This table gives calculated electron affinity, ionisation energy and minimum direct gap for 8 films that contain arsenic. The method is HSE06, and the program is VASP 6.6.1. All calculations start from structures that had been relaxed with r2SCAN.

| crystal | crystal structure | film | electron affinity (eV) | ionisation energy (eV) | minimum direct gap (eV) |
|---|---|---|---|---|---|
| Al3SbAs2(11-20) | P3m1 | 4.1 Å | 3.436 | 6.0 | 2.7 |
| GaInAs2(11-20) | P3m1 | 8.3 Å | 3.610 | 5.5 | 1.9 |
| Sr2Au2AsP(11-20) | P-6m2 | 6.6 Å | 3.720 | 4.2 | 0.4 |
| Al2Ga3Sb4As(100) | Imm2 | 4.3 Å | 3.852 | 5.4 | 1.5 |
| In3Sb2As(010) | Imm2 | 13.5 Å | 4.042 | 5.0 | 0.9 |
| In2AsP(11-20) | R3m | 6.3 Å | 4.290 | 5.4 | 1.5 |
| Al2SbAs(11-20) | P3m1 | 6.3 Å | 4.301 | 5.6 | 1.6 |
| GaIn3Sb2As2(010) | Cm | 6.6 Å | 4.305 | 5.1 | 1.1 |

- The largest minimum direct gap belongs to Al3SbAs2(11-20) (2.7 eV), the smallest minimum direct gap to Sr2Au2AsP(11-20) (0.4 eV).
- There is a tendency for the minimum direct gap to be larger in crystals whose ionisation energy is higher.
- The tendency does not hold for Al2SbAs(11-20) and GaInAs2(11-20). The ionisation energy of Al2SbAs(11-20) is higher (5.6 eV against 5.5 eV), but its minimum direct gap is smaller (1.6 eV against 1.9 eV).